In the table below are the surface energy, density of states near the Fermi level and work function of 13 films with (10-10) faces. These values were not taken from elsewhere but calculated by us with PBEsol in VASP 6.6.1.

| crystal | crystal structure | film | surface energy (J/m²) | DOS within 0.2 eV of the Fermi level (states/eV per atom) | work function (eV) |
|---|---|---|---|---|---|
| AuPd(10-10) | R-3m | 6.5 Å | 1.585 | 0.968 | 5.3 |
| WN(10-10) | NiAs type | 4.9 Å | 1.412 | 0.415 | 4.9 |
| PdTe2(10-10) | CdI2 type | 14.0 Å | 0.575 | 0.390 | 4.8 |
| MoN(10-10) | P6_3/mmc | 7.4 Å | 2.356 | 0.606 | 4.8 |
| Cu(10-10) | hcp | 8.7 Å | 1.680 | 0.369 | 4.7 |
| AlCu(10-10) | R-3m | 4.0 Å | 1.310 | 0.476 | 4.5 |
| NiCuSb2(10-10) | P-3m1 | 10.5 Å | 0.869 | 0.476 | 4.5 |
| CuAuSn2(10-10) | P-3m1 | 14.7 Å | 0.829 | 0.439 | 4.3 |
| LiTlGe(10-10) | P6_3mc | 15.6 Å | 0.462 | 0.209 | 4.0 |
| Hf(10-10) | hcp | 13.7 Å | 2.055 | 1.167 | 4.0 |
| Ti(10-10) | hcp | 15.1 Å | 2.218 | 1.426 | 4.0 |
| Hf2S(10-10) | P6_3/mmc | 8.7 Å | 2.251 | 0.878 | 3.9 |
| Mg5In(10-10) | P-62m | 19.2 Å | 0.791 | 0.429 | 3.5 |

On the whole, crystals with a higher surface energy also tend to have a higher density of states near the Fermi level, although the trend is not without exceptions. The comparison between Cu(10-10) and NiCuSb2(10-10) runs the other way. Although the surface energy of Cu(10-10) is higher, at 1.680 J/m² against 0.869 J/m², its density of states near the Fermi level is lower, at 0.369 states/eV per atom against 0.476 states/eV per atom. Although the surface energy of Ti(10-10) (2.218 J/m²) is very close to that of Hf2S(10-10) (2.251 J/m²), the two differ clearly in density of states near the Fermi level, with 1.426 states/eV per atom against 0.878 states/eV per atom. The highest density of states near the Fermi level in the table belongs to Ti(10-10) (1.426 states/eV per atom), and the lowest to LiTlGe(10-10) (0.209 states/eV per atom).